We calculated the volumes per atom of 7 crystals that contain boron. The method was PBE, and the program was the unnamed code. The mean atomic mass is given for reference. It is obtained from the formula, not from the calculations.

\begin{tabular}{lrrr}
\hline
crystal & structure & mean atomic mass (u) & volume per atom (Å³) \\
\hline
Re2B3 & P-3m1 & 81.0 & 10.7 \\
B7Se & Pm-3m & 19.3 & 12.7 \\
Al3B2N & P4/mmm & 19.4 & 12.8 \\
Ga3B2As5 & I-4m2 & 60.5 & 19.4 \\
ScBSbP3 & P3m1 & 45.1 & 21.7 \\
Ga2BAs3 & I4/mmm & 62.5 & 21.9 \\
Al3BP2 & P4/mmm & 25.6 & 27.2 \\
\hline
\end{tabular}

The volume per atom of Al3BP2 is the largest in this set, at 27.2 Å³. At the other end, Re2B3 has a volume per atom of 10.7 Å³. No clear trend links the volume per atom to the mean atomic mass here.